# Table: volume per atom and formation energy of crystals that contain germanium

This table collects calculated volume per atom and formation energy for 8 crystals that contain germanium. The calculations used PBEsol and were carried out in VASP.

```
crystal      structure  volume per atom (Å³)  formation energy (eV/atom)
ZnGa2GeO6         I4/m                10.858                       −1.28
Ni8SiGe3          Pmm2                11.233                       −0.40
Co2Ni2Si3Ge         Pm                11.919                       −0.55
Ta3V7Ge6         P-62m                14.416                       −0.42
Zr4Ni4Si3Ge         Pm                14.769                       −0.95
ZrVGe4            F222                16.028                       −0.39
Ca2LiGe          F-43m                23.193                       −0.19
Ge2SnTe3         P-3m1                27.424                       −0.15
```

The volume per atom ranges from 10.858 Å³ for ZnGa2GeO6 to 27.424 Å³ for Ge2SnTe3. As a rule, the formation energy rises as the volume per atom rises, although individual crystals deviate. One exception is Zr4Ni4Si3Ge compared with Ni8SiGe3. Its volume per atom of 14.769 Å³ exceeds the 11.233 Å³ of Ni8SiGe3, while its formation energy of −0.95 eV/atom is lower than the −0.40 eV/atom of Ni8SiGe3. Splitting the table, the 3 crystals that contain silicon give a mean volume per atom of 12.640 Å³ and the others a mean of 18.384 Å³.